# Calculated minimum direct gaps of crystals of three elements

Using HSE03 as implemented in VASP 6.6.1, the minimum direct gaps of 14 crystals of three elements were calculated. The results are shown below. Structural relaxation had been done earlier, with PBE+D3(BJ). The column for mean atomic mass needs no calculation, since it follows from the chemical formula.

| crystal | structure | minimum direct gap (eV) | mean atomic mass (u) |
|---|---|---|---|
| SnPbI6 | R3 | 1.2 | 136 |
| Sb2Te2S | R3m | 0.6 | 106 |
| Hf5Se8S2 | P-3m1 | 1.8 | 106 |
| NbBiBr8 | C2/m | 0.7 | 94 |
| TaVSe5 | Pm | 0.8 | 90 |
| HgSnS3 | R-3 | 1.3 | 83 |
| Sn4Se5S3 | Pm | 1.3 | 80 |
| HfNCl | Pmmn | 3.0 | 76 |
| Sn2SeS3 | Pmc2_1 | 1.4 | 69 |
| WMoS4 | P-6m2 | 1.9 | 68 |
| WMoS4 | Pm | 2.0 | 68 |
| TaSbCl8 | P2 | 2.6 | 59 |
| ZnSn2O3 | P2_1/m | 1.4 | 58 |
| TaAlCl8 | P2 | 3.7 | 49 |

Of all entries, Sb2Te2S has the smallest minimum direct gap at 0.6 eV, and TaAlCl8 the largest at 3.7 eV. As a rule, though with some exceptions, the crystals with the larger minimum direct gaps have the lower mean atomic masses. For HfNCl (minimum direct gap 3.0 eV, mean atomic mass 76 u) and ZnSn2O3 (minimum direct gap 1.4 eV, mean atomic mass 58 u), the tendency fails: the larger minimum direct gap belongs to HfNCl, yet its mean atomic mass is higher. Likewise, Hf5Se8S2 has a larger minimum direct gap than HgSnS3 (1.8 eV and 1.3 eV), and yet the mean atomic mass of Hf5Se8S2, 106 u, is higher than that of HgSnS3, 83 u. Averaged over the 3 crystals that contain chlorine, the minimum direct gap is 3.1 eV, compared with 1.3 eV for the rest.